The following table reports calculated values of the volume per atom and density for 15 crystals of space group Pm that contain phosphorus, obtained at the PET-OMAD-S level in UPET 0.3.1. Mean atomic masses are included for reference and follow from the formulas rather than from any calculation.

| crystal | mean atomic mass (u) | volume per atom (Å³) | density (g/cm³) |
|---|---|---|---|
| Ga8As7P | 69.58 | 22.366 | 5.166 |
| In8Sb3As2P3 | 95.41 | 29.340 | 5.400 |
| AgB3P3 | 33.32 | 16.536 | 3.346 |
| Sc2AlBP4 | 31.45 | 18.930 | 2.759 |
| Cu3PS4 | 43.73 | 17.047 | 4.260 |
| AlSb3As3P | 81.00 | 23.032 | 5.840 |
| In3SbAsP | 95.35 | 29.175 | 5.427 |
| Al2In3AsP2N2 | 56.33 | 19.364 | 4.830 |
| Al2AsP | 39.96 | 21.632 | 3.068 |
| Al2Ga2AsP3 | 45.16 | 20.895 | 3.588 |
| AlGa2BP4 | 37.64 | 17.795 | 3.512 |
| TaNb3P4 | 72.95 | 16.497 | 7.343 |
| Ga3InSbAs2P | 78.32 | 24.750 | 5.255 |
| Ga4AsPN2 | 51.60 | 15.692 | 5.460 |
| GaIn3SbAs2P | 89.60 | 27.515 | 5.407 |

The highest density in the set belongs to TaNb3P4 (7.343 g/cm³), and the lowest to Sc2AlBP4 (2.759 g/cm³). In most of these crystals a higher mean atomic mass is matched by a higher density, although this holds as a tendency rather than a rule. One departure from the trend concerns In8Sb3As2P3 and TaNb3P4. Although the mean atomic mass of In8Sb3As2P3 is higher, at 95.41 u compared with 72.95 u, its density is lower, 5.400 g/cm³ against 7.343 g/cm³. The heavier atoms of In8Sb3As2P3 are more than offset by the larger space each occupies, 29.340 Å³ compared with 16.497 Å³ for TaNb3P4, and this is why In8Sb3As2P3 is the less dense of the two. A mean density of 3.206 g/cm³ is found for the 3 crystals that contain boron, whereas the others reach an average of 5.087 g/cm³.